## Overview of band gaps in crystals of two elements

For 9 crystals of two elements, the band gaps were calculated with r2SCAN using VASP 6.6.1, and the results are given below. Before these calculations, all structures had been relaxed with LDA. Unlike the other columns, the mean atomic mass comes directly from the formula, not from the calculations.

| crystal | structure | band gap (eV) | mean atomic mass (u) |
|---|---|---|---|
| MnW3 | R-3m | 0.000 | 151.6 |
| PbSe | rock salt | 0.417 | 143.1 |
| PtGe | Pnma | 0.000 | 133.9 |
| AgMo3 | Pm-3n | 0.000 | 98.9 |
| SnC | zinc blende | 1.157 | 65.4 |
| K3Sb | P6_3/mmc | 0.932 | 59.8 |
| ZrO2 | P4_2/nmc | 4.588 | 41.1 |
| SiO2 | P4_32_12 | 6.375 | 20.0 |
| SiO2 | P4_12_12 | 6.374 | 20.0 |

Averaged over the 3 crystals that contain oxygen, the band gap is 5.779 eV, compared with 0.418 eV for the rest. In this table, the mean atomic mass tends to fall as the band gap rises. Compare PbSe and AgMo3: the band gap is 0.417 eV for PbSe and 0.000 eV for AgMo3, yet the mean atomic mass of PbSe, 143.1 u, is higher than that of AgMo3, 98.9 u.